### A table of net spin moment per atom and band gap for crystals that contain nickel

We calculated the net spin moment per atom and band gap of 9 crystals that contain nickel with PBE+U, using GPAW 26.7.0. The table shows the results. Before these calculations, the structures were relaxed with a different method, PBE.

| crystal | net moment per atom (μB) | band gap (eV) |
|---|---|---|
| NiAgF4 (Cmmm) | 0.17 | 0.00 |
| La2AlNiO6 (P4/mmm) | 0.10 | 0.00 |
| LiNiF4 (Cmmm) | 0.50 | 2.25 |
| Li2ZrNiO4 (C2/m) | 0.25 | 3.21 |
| NiO (R-3m) | 0.00 | 3.22 |
| NiCuF4 (Cmmm) | 0.50 | 2.59 |
| MgFe4NiO8 (R3m) | 0.86 | 1.66 |
| Ni2TeO (P2_1/m) | 0.14 | 0.00 |
| NaNiO2 (C2/m) | 0.25 | 0.41 |

The band gap does not follow the net spin moment per atom in any clear way for these crystals.

These calculations do not show whether all of these crystals can be made, and some of them exist only on paper.